This table contains 8 crystals that contain manganese with their elastic constant C33 and volume per atom, calculated with SevenNet-l3i5 in SevenNet.

```
crystal     structure  C33 (GPa)  volume per atom (Å³)
HfMnO3            R3c        220                  12.3
Mn2GaNiN       P4/mmm        180                  11.1
Mn3Ni3BiP2        P-6        151                  13.4
VMnB2O6           R-3        151                   9.7
MnNiBi2         P-3m1        129                  21.6
SrMnTeO6         P312        103                  14.0
MnCdTe2           R3m         61                  34.1
Ba2MnHgO4      P4/mmm         26                  18.6
```

Of all entries, MnCdTe2 has the largest volume per atom, at 34.1 Å³, and VMnB2O6 the smallest, at 9.7 Å³. In most cases, the larger the volume per atom, the lower the elastic constant C33. One exception: volume per atom is 12.3 Å³ for HfMnO3 and 9.7 Å³ for VMnB2O6, while elastic constant C33 is 220 GPa for HfMnO3 and 151 GPa for VMnB2O6, so the elastic constant C33 of HfMnO3 is higher despite its larger volume per atom.